# Crystals of space group C2/c: calculated band gaps

This table contains 6 crystals of space group C2/c. Their band gaps were computed in SIESTA with AM05. All calculations were performed on structures previously relaxed with PBEsol. The mean atomic mass in the table is not a result of the calculations but follows from the formula.

```
crystal   mean atomic mass (u)  band gap (eV)
MnCrCdO4                  40.5          0.496
La2SeO6                   50.3          3.333
SiGe                      50.4          0.551
FeCo3                     58.2          0.000
La2SO6                    45.1          4.879
SiO2                      20.0          5.772
```

Crystals with a larger band gap tend to have a lower mean atomic mass. This tendency is not followed by La2SeO6 and MnCrCdO4. Although La2SeO6 has the larger band gap (3.333 eV, compared with 0.496 eV for MnCrCdO4), its mean atomic mass of 50.3 u is higher than the 40.5 u of MnCrCdO4. Of all entries, SiO2 has the largest band gap, at 5.772 eV, while FeCo3 has the smallest, at 0.000 eV.